Crystals of space group C2/m and their longitudinal speed of sound, Debye temperature and volume per atom

The table below lists longitudinal speed of sound, Debye temperature and volume per atom for 8 crystals of space group C2/m, all calculated at the MEAM level with LAMMPS.

| crystal | longitudinal speed of sound (km/s) | elastic Debye temperature (K) | volume per atom (Å³) |
|---|---|---|---|
| Fe5Ni | 5.765 | 434.49 | 11.7 |
| Ni5Pd2 | 5.358 | 388.80 | 12.2 |
| Co3Pd | 6.782 | 531.87 | 12.2 |
| Co3Pd2 | 6.610 | 502.33 | 12.6 |
| CoNi2 | 6.102 | 482.97 | 11.0 |
| FeNi4 | 5.785 | 453.31 | 11.2 |
| FeCo2Ni2 | 5.998 | 454.42 | 11.2 |
| CoNi6 | 5.994 | 483.88 | 11.0 |

As far as this table goes, knowing the longitudinal speed of sound says little about the volume per atom. Taking the 3 crystals that contain palladium separately, their mean volume per atom is 12.3 Å³, and that of the others 11.2 Å³.